### Band gap and electron affinity of single layers that contain sulfur

We calculated the band gap and electron affinity of 11 single layers that contain sulfur with r2SCAN, running the calculations in GPAW. The table gathers the results.

```
crystal,band gap (eV),electron affinity (eV)
PbS,2.103,2.533
Pb8SeS7,2.016,2.595
Pb8Se5S3,1.788,2.814
ZrSn2S6,1.354,5.646
Pt2SnTe4S2,1.286,4.270
Sc2Ge2S5,1.169,4.987
TaReSe2S2,1.167,4.408
Zr3TiS8,1.129,5.534
TiSn3S8,0.841,5.979
ZrTiSn2S8,0.509,6.309
TiPt2TeSe4S,0.216,4.768
```

Sort the rows by band gap and the electron affinity mostly drops as you go, so a larger band gap usually means a smaller electron affinity. The trend breaks for ZrSn2S6 and TaReSe2S2: ZrSn2S6 has a larger band gap (1.354 eV, against 1.167 eV for TaReSe2S2), but the electron affinity of ZrSn2S6 is larger, at 5.646 eV against 4.408 eV. Scanning the band gap column, you will find the largest value for PbS, at 2.103 eV, and the smallest for TiPt2TeSe4S, at 0.216 eV.